Computed electronic permittivity, maximum zone-centre phonon frequency without LO shift and birefringence of crystals of space group R3

The table lists the electronic permittivity, maximum zone-centre phonon frequency without LO shift and birefringence of 10 crystals of space group R3. All values were calculated with PBE in VASP 6.6.1.

| crystal | electronic relative permittivity | max. phonon at Γ, no LO shift (cm⁻¹) | birefringence, extraordinary less ordinary index |
|---|---|---|---|
| LiNbWO6 | 5.674 | 941 | -0.0724 |
| Li2TiMoO6 | 5.767 | 862 | -0.1240 |
| Li2HfMoO6 | 5.599 | 846 | 0.0295 |
| Li2ZrMoO6 | 5.518 | 837 | -0.0149 |
| ScAl2BiO6 | 5.241 | 693 | -0.0241 |
| Sc3AlO6 | 4.503 | 645 | -0.0734 |
| ScGa3O6 | 4.591 | 640 | -0.0473 |
| Sc2AlInO6 | 4.472 | 639 | -0.0570 |
| LuSc2AlO6 | 4.381 | 632 | -0.0721 |
| ScIn3O6 | 4.873 | 583 | -0.0669 |

Where the electronic permittivity was higher, the maximum zone-centre phonon frequency without LO shift was mostly higher too. Not every pair followed it. ScIn3O6 had a higher electronic permittivity than Sc3AlO6 (4.873 against 4.503), but a maximum zone-centre phonon frequency without LO shift of 583 cm⁻¹, which was lower than the 645 cm⁻¹ of Sc3AlO6. The 6 crystals that contain scandium averaged 4.677 in electronic permittivity, while all other crystals averaged 5.639. The electronic permittivity ranged from 4.381 for LuSc2AlO6 to 5.767 for Li2TiMoO6.